These are my PBE0@PBE results from GPAW for 10 films that contain potassium, listing the band gap, ionisation energy and electron affinity of each. For the structures I used r2SCAN relaxations done in advance, with a different method from the one used here.

```
crystal,crystal structure,film,band gap (eV),ionisation energy (eV),electron affinity (eV)
KClO3(010),P2_1/m,8.4 Å,7.46,8.092,0.64
RbK2Cl3(010),Immm,12.7 Å,6.87,7.539,0.67
KCl(110),CsCl type,15.9 Å,6.29,6.964,0.68
KHF2(100),I4/mcm,5.6 Å,9.81,10.665,0.85
K4HgP2(11-20),R-3m,5.6 Å,1.78,2.945,1.17
KHgS(001),C2/m,21.3 Å,2.35,3.848,1.49
KNO3(11-20),R3m,8.3 Å,6.07,7.946,1.88
KInS2(11-20),R-3m,3.9 Å,4.31,6.359,2.05
KSbS2(001),C2/c,14.6 Å,2.77,5.522,2.75
KBiS2(11-20),R-3m,6.1 Å,2.04,4.973,2.93
```

I see a tendency for a larger electron affinity to come with a smaller band gap, with a few entries that don't follow it. One case that doesn't fit is KInS2(11-20) compared with K4HgP2(11-20). The electron affinity of KInS2(11-20) is 2.05 eV and that of K4HgP2(11-20) is 1.17 eV, but the band gap of KInS2(11-20) (4.31 eV) is larger than the 1.78 eV of K4HgP2(11-20). I get the largest electron affinity for KBiS2(11-20), 2.93 eV, and the smallest electron affinity for KClO3(010), 0.64 eV. I get a mean electron affinity of 2.31 eV for the 4 crystals that contain sulfur and 0.98 eV for all others.